Calculated minimum direct gap and mean nearest-neighbour distance across crystals of space group Cm

We compute the minimum direct gap and mean nearest-neighbour distance of 15 crystals of space group Cm with PBE, using VASP, and collect the results in the table.

```
crystal,minimum direct gap (eV),mean nearest-neighbour distance (Å)
SnPbTeSe,0.3,3.07
MgPb4Te2Se3,0.9,2.93
Ca2Mg4Bi3As,0.5,2.90
Cd3Pb2TeSe4,1.2,2.75
ScInSe3,0.6,2.65
Ge2As2Te4S,0.2,2.60
GaAlAs2,0.8,2.48
Al3In2As4P,0.8,2.48
Al2Ga2As3P,0.9,2.43
Al3GaAs3P,1.4,2.43
TaNbSe5,0.7,2.40
BaMgCl2F2,5.3,2.28
Tl6SbAsO6,1.3,2.19
BaZr2PbO6,3.8,2.18
Mg2In2CdSiO8,1.4,1.95
```

A larger minimum direct gap tends to go with a smaller mean nearest-neighbour distance in this set. Cd3Pb2TeSe4 and TaNbSe5 run against this tendency: Cd3Pb2TeSe4 has the larger minimum direct gap of the two (1.2 eV against 0.7 eV), yet its mean nearest-neighbour distance, 2.75 Å, is larger than that of TaNbSe5, 2.40 Å. A similar exception appears for MgPb4Te2Se3 and Ge2As2Te4S: the minimum direct gap of MgPb4Te2Se3 is larger than that of Ge2As2Te4S (0.9 eV against 0.2 eV), but the mean nearest-neighbour distance of MgPb4Te2Se3 is larger (2.93 Å against 2.60 Å). The mean nearest-neighbour distance reaches its maximum for SnPbTeSe (3.07 Å) and its minimum for Mg2In2CdSiO8 (1.95 Å).

These results leave open whether all of the crystals can be made. Several exist only on paper.